The band gap and effective hole mass of crystals that contain bromine

In the following table, 17 crystals that contain bromine are compared by their band gap and effective hole mass, each value calculated with PBEsol in VASP 6.6.1.

| crystal | structure | band gap (eV) | hole mass (mₑ) |
|---|---|---|---|
| ZnH8Br2N4 | C2/m | 4.230 | 1.700 |
| Na2ZnBr4 | Pnma | 3.750 | 1.064 |
| RbNa3Br4 | Pm-3m | 3.657 | 1.023 |
| Cs2IBr | Pmmm | 3.657 | 0.959 |
| Ca3BBr3N2 | R32 | 3.213 | 2.663 |
| ThPbBr6 | P-31c | 3.052 | 0.607 |
| Na4BrCl3 | P4/mmm | 2.996 | 0.861 |
| Th2Pb2IBr11 | P1 | 2.932 | 0.668 |
| YTlBr4 | Cmmm | 2.752 | 0.582 |
| Li2Ag2BrCl3 | R3m | 2.348 | 0.940 |
| Mg4AsBr5 | P-62m | 1.722 | 1.545 |
| Cs2Pb2BrCl5 | I4/mmm | 1.676 | 0.169 |
| Ca6As2Br3Cl3 | P4mm | 1.558 | 0.364 |
| Ca6As2Br3Cl3 | Pmmm | 1.524 | 0.358 |
| Mg6P3BrCl2 | R32 | 1.007 | 0.611 |
| AgBi2S3Br | P2_1/m | 0.602 | 0.532 |
| Zn2PBr | P2 | 0.393 | 0.397 |

In most cases, a crystal with a larger band gap also has a larger effective hole mass. Compared with Mg4AsBr5, ThPbBr6 has the larger band gap (3.052 eV against 1.722 eV). Even so, its effective hole mass is smaller: 0.607 mₑ against 1.545 mₑ. Another counterexample is provided by Cs2Pb2BrCl5 and AgBi2S3Br. With 1.676 eV, Cs2Pb2BrCl5 has a larger band gap than AgBi2S3Br, which has 0.602 eV, but the effective hole mass of Cs2Pb2BrCl5, 0.169 mₑ, is smaller than that of AgBi2S3Br, 0.532 mₑ. Calculations with PBEsol usually underestimate band gaps relative to measured ones.